## Computed values of band gap, effective electron mass and effective hole mass for crystals of four elements

We start with 13 crystals of four elements. Their band gap, effective electron mass and effective hole mass were calculated with r2SCAN+D4 in the unnamed plane-wave code, and the table shows the results. Unlike the other columns, the mean atomic mass needs no calculation of this kind, since it is fixed by the formula.

```
crystal,structure,band gap (eV),electron mass (mₑ),mean atomic mass (u),hole mass (mₑ)
Mg2CdHg2Te5,C222,1.1,0.10,120.02,0.2
Cs6TeSF2,Fm-3m,2.6,0.29,99.51,1.1
In6Te2SeS3,Cm,0.8,0.15,93.27,0.3
Ba4Cu2Se3O3,Cm,0.4,0.55,80.11,0.3
Li4CuAgSb2,R3m,0.7,0.38,55.34,0.2
Cu8SeSO2,F-43m,1.5,0.56,54.28,0.5
Mg2InAgS4,I-42m,2.3,0.24,49.94,0.6
Rb2IBrO6,R3m,3.7,0.62,47.37,1.5
Mg2GaIn3O8,R-3m,2.7,0.28,42.20,1.4
MgGaInO4,Imma,3.0,0.29,38.98,1.4
SeC2S2N2,Pnma,2.4,0.79,27.88,2.3
Na2Al3AgO6,C2/m,2.9,0.41,27.57,1.1
H4CSN2,Pnma,3.7,1.46,9.51,1.3
```

A larger effective hole mass and a larger band gap tend to go together in these crystals, even if not every crystal fits the pattern. One exception is worth pointing out: SeC2S2N2 has a larger effective hole mass than H4CSN2 (2.3 mₑ against 1.3 mₑ), but its band gap is smaller, 2.4 eV compared with 3.7 eV. The mean effective hole mass is 0.3 mₑ for the 3 crystals that contain copper and 1.1 mₑ for all other crystals in the table.